**Results for crystals of space group I-4 that contain oxygen: calculated lattice parameter a, band gap and density**

For each of 10 crystals of space group I-4 that contain oxygen, the lattice parameter a, band gap and density given in the table were obtained from LDA calculations carried out with CP2K.

| crystal | a (Å) | band gap (eV) | density (g/cm³) |
|---|---|---|---|
| AlNO4 | 4.47 | 6.001 | 2.8 |
| BPO4 | 4.28 | 7.730 | 2.9 |
| BNO4 | 3.95 | 6.579 | 3.2 |
| BAsO4 | 4.42 | 4.919 | 3.8 |
| GaNO4 | 4.47 | 4.248 | 3.9 |
| BSbO4 | 4.71 | 2.750 | 4.3 |
| YScV2O8 | 4.88 | 2.403 | 4.7 |
| LaYV2O8 | 5.05 | 2.736 | 5.2 |
| LaTiSnO6 | 5.46 | 0.000 | 5.7 |
| MnAlCdAgO4 | 4.92 | 0.000 | 5.9 |

For most pairs of crystals in the table, the one with the larger band gap has the smaller lattice parameter a. AlNO4 and BAsO4 go against this tendency. AlNO4 has the larger band gap of the two (6.001 eV against 4.919 eV). Yet its lattice parameter a is larger: 4.47 Å against 4.42 Å.